Crystals that contain phosphorus: band gap, volume per atom and density

The band gap, volume per atom and density shown here were calculated for 17 crystals that contain phosphorus with the unnamed plane-wave code at the HSE06 level.

| crystal | structure | band gap (eV) | volume per atom (Å³) | density (g/cm³) |
|---|---|---|---|---|
| TaP | I4_1md | 0.0 | 15.59 | 11.286 |
| GaIn3P4 | Pm-3m | 0.0 | 19.75 | 5.656 |
| Nb2V2Si4As3P | I4mm | 0.0 | 14.70 | 6.172 |
| WP2 | Cmc2_1 | 0.0 | 14.53 | 9.364 |
| InP | rock salt | 0.0 | 20.60 | 5.875 |
| MoP2 | C2/m | 0.0 | 14.28 | 6.121 |
| Mo6As5P | P-62m | 0.0 | 15.47 | 8.776 |
| GaNi5P | P4/mmm | 0.0 | 11.23 | 8.325 |
| Cd2Ge2As3P | C2 | 0.7 | 24.58 | 5.284 |
| BaAgP | P6_3/mmc | 0.8 | 26.18 | 5.839 |
| In4AsP3 | P3m1 | 1.1 | 26.36 | 4.938 |
| Al5Ga3As4P4 | Cm | 1.1 | 22.20 | 3.588 |
| Ga3CuP2Te2 | P-4m2 | 1.1 | 23.75 | 5.154 |
| AlB3As2P2 | Fmm2 | 1.3 | 14.63 | 3.848 |
| Cu3P | ReO3 type | 1.4 | 21.38 | 4.304 |
| Ga3As2P | I-4m2 | 1.7 | 22.06 | 4.893 |
| GaP | zinc blende | 2.3 | 20.40 | 4.098 |

At 11.286 g/cm³, the density of TaP is the highest in the table. At 3.588 g/cm³, that of Al5Ga3As4P4 is the lowest. A larger band gap tends to come with a lower density. Ga3As2P and Al5Ga3As4P4 go against this. Ga3As2P has the larger band gap (1.7 eV against 1.1 eV), yet its density, 4.893 g/cm³, is higher than that of Al5Ga3As4P4, 3.588 g/cm³.